## The density of states near the Fermi level, formation energy and volume per atom of crystals that contain molybdenum from calculation

The table lists the calculated density of states near the Fermi level, formation energy and volume per atom of 13 crystals that contain molybdenum, obtained with r2SCAN+SOC in the unnamed plane-wave code. The mean atomic mass is not computed but derived from the chemical formula.

```
crystal            DOS within 0.2 eV of the Fermi level (states/eV per atom)  mean atomic mass (u)  formation energy (eV/atom)  volume per atom (Å³)
AlWMo2 (P4_2/mmc)                                                       0.43                 100.7                      -0.191                 15.21
Zr3Mo2 (R-3m)                                                           0.94                  93.1                      -0.022                 19.70
TiMo8 (I4/mmm)                                                          0.49                  90.6                      -0.085                 15.64
VMo7 (P4/mmm)                                                           0.53                  90.3                      -0.061                 15.34
W2MoN3 (I4/mmm)                                                         0.30                  84.3                      -0.107                 10.28
WMoSi2Ge2 (Amm2)                                                        0.10                  80.2                      -0.150                 14.21
W2MoSi6 (C2/m)                                                          0.07                  70.2                      -0.349                 13.39
NbMo3N4 (P-6m2)                                                         0.33                  54.6                      -0.693                 10.20
ZrMoN2 (P-6m2)                                                          0.36                  53.8                      -0.996                 10.95
VMoN (Imma)                                                             0.46                  53.6                      -0.680                 11.17
Nb4MoC2N3 (P-6m2)                                                       0.34                  53.4                      -0.912                 10.87
TiAl4Mo (Amm2)                                                          0.57                  42.0                      -0.336                 15.28
VMo2SiC4 (P3m1)                                                         0.36                  39.9                       0.185                 11.85
```

Where the density of states near the Fermi level is higher, the volume per atom is mostly larger as well. Against this tendency, ZrMoN2 has a higher density of states near the Fermi level than WMoSi2Ge2 (0.36 states/eV per atom and 0.10 states/eV per atom) and still a smaller volume per atom (10.95 Å³ and 14.21 Å³). Likewise, Nb4MoC2N3 has a higher density of states near the Fermi level than W2MoSi6 (0.34 states/eV per atom vs. 0.07 states/eV per atom) but a smaller volume per atom (10.87 Å³ vs. 13.39 Å³).